The following table contains calculated band gap and mean nearest-neighbour distance for 15 sheets that contain tungsten. All calculations used optB88-vdW and were run in CP2K.

| crystal | form | band gap (eV) | mean nearest-neighbour distance (Å) |
|---|---|---|---|
| WTe2 | 2 layers | 0.93 | 2.767 |
| WMoTe3Se | single layer | 0.00 | 2.689 |
| WMoSe4 | single layer | 1.42 | 2.573 |
| WMoTe2S2 | single layer | 0.00 | 2.566 |
| ReWSe3S | single layer | 0.00 | 2.486 |
| WSeS | single layer | 1.69 | 2.474 |
| ReWSe2S2 | single layer | 0.00 | 2.445 |
| Ta2WMoS8 | single layer | 0.00 | 2.438 |
| W3SeS5 | single layer | 1.81 | 2.437 |
| NbWS4 | 2 layers | 0.00 | 2.434 |
| WS2 | 3 layers | 1.25 | 2.427 |
| ReWSeS3 | single layer | 0.00 | 2.424 |
| WMoS4 | single layer | 1.71 | 2.418 |
| ReWS4 | single layer | 0.00 | 2.404 |
| WMoO4 | single layer | 1.09 | 2.029 |

The band gap and the mean nearest-neighbour distance do not appear to be correlated in any obvious way for these crystals.